The table below lists the surface energy and mean nearest-neighbour distance of 15 films that contain zinc, all calculated with Stillinger-Weber in LAMMPS.

```
crystal	crystal structure	film	surface energy (J/m²)	mean nearest-neighbour distance (Å)
ZnHg3Te2Se2(010)	Cm	10.9 Å	0.518	2.599
HgZnTe2(11-20)	R3m	11.1 Å	0.542	2.680
ZnHgTeSe(11-20)	P3m1	6.5 Å	0.627	2.551
ZnCdTe2(11-20)	P3m1	6.6 Å	0.633	2.681
ZnHgSe2(11-20)	R3m	10.4 Å	0.689	2.499
Zn5HgTe6(010)	Cm	6.5 Å	0.705	2.655
Zn2TeS(11-20)	R3m	8.1 Å	0.796	2.430
ZnCdSe2(11-20)	R3m	8.4 Å	0.831	2.493
Zn2SeS(010)	Pmc2_1	6.7 Å	0.857	2.385
ZnHgS2(11-20)	P3m1	8.0 Å	0.869	2.389
ZnCd4Se2S3(100)	Imm2	8.2 Å	0.874	2.481
ZnCdHgS3(11-20)	P3m1	8.2 Å	0.877	2.431
ZnSe(110)	zinc blende	14.2 Å	0.950	2.455
Zn3CdHgS5(11-20)	R3m	7.8 Å	0.975	2.390
ZnS(110)	zinc blende	13.3 Å	1.192	2.340
```

- Of the crystals in the table, ZnS(110) has the highest surface energy (1.192 J/m²) and ZnHg3Te2Se2(010) has the lowest surface energy (0.518 J/m²).
- The data suggest that the mean nearest-neighbour distance tends to decrease as the surface energy increases, even if not every crystal follows this.
- One exception concerns ZnSe(110) and Zn2SeS(010). The surface energy is higher for ZnSe(110) (0.950 J/m²) than for Zn2SeS(010) (0.857 J/m²), while the mean nearest-neighbour distance of ZnSe(110), at 2.455 Å, is larger than that of Zn2SeS(010), at 2.385 Å.
- Another case that does not fit is ZnCdTe2(11-20) against ZnHg3Te2Se2(010). Although ZnCdTe2(11-20) has the higher surface energy, at 0.633 J/m² rather than 0.518 J/m², its mean nearest-neighbour distance of 2.681 Å is larger than the 2.599 Å calculated for ZnHg3Te2Se2(010).
- The mean surface energy is 0.637 J/m² for the 6 crystals that contain tellurium and 0.902 J/m² for all the others.